Ran 10 crystals that contain phosphorus in SIESTA with LDA. The table lists the resulting densities of states near the Fermi level. Note on geometry. Relaxed earlier with PBE+D3(BJ), a different method. Mean atomic mass was taken from the chemical formula. No calculation involved.

| crystal | structure | DOS within 0.2 eV of the Fermi level (states/eV per atom) | mean atomic mass (u) |
|---|---|---|---|
| WMoP2Cl2 | P-6m2 | 0.69 | 69 |
| ScNbP2I2 | P2/m | 0.38 | 76 |
| In2B2PN3 | P3m1 | 0.27 | 41 |
| Al2PN | P3m1 | 0.26 | 25 |
| TaPC2 | P3m1 | 0.26 | 59 |
| Ga2B2PN3 | P3m1 | 0.22 | 29 |
| InB3P2N2 | P3m1 | 0.22 | 30 |
| Ga2PN | P3m1 | 0.22 | 46 |
| AlB3PN3 | Pmm2 | 0.22 | 17 |
| B2PN | P3m1 | 0.17 | 17 |

For density of states near the Fermi level, WMoP2Cl2 is at the top with 0.69 states/eV per atom and B2PN at the bottom with 0.17 states/eV per atom. Crystals with a higher mean atomic mass mostly have a higher density of states near the Fermi level too. Not without exceptions. Ga2PN is an exception with respect to Al2PN. Its mean atomic mass is higher (46 u against 25 u), but its density of states near the Fermi level is lower (0.22 states/eV per atom against 0.26 states/eV per atom). One element changes down a group: B2PN 0.17 states/eV per atom, Al2PN 0.26 states/eV per atom, Ga2PN 0.22 states/eV per atom. Density of states near the Fermi level does not rise or fall steadily. The calculations say nothing about whether each crystal can be made. Some of them exist only on paper.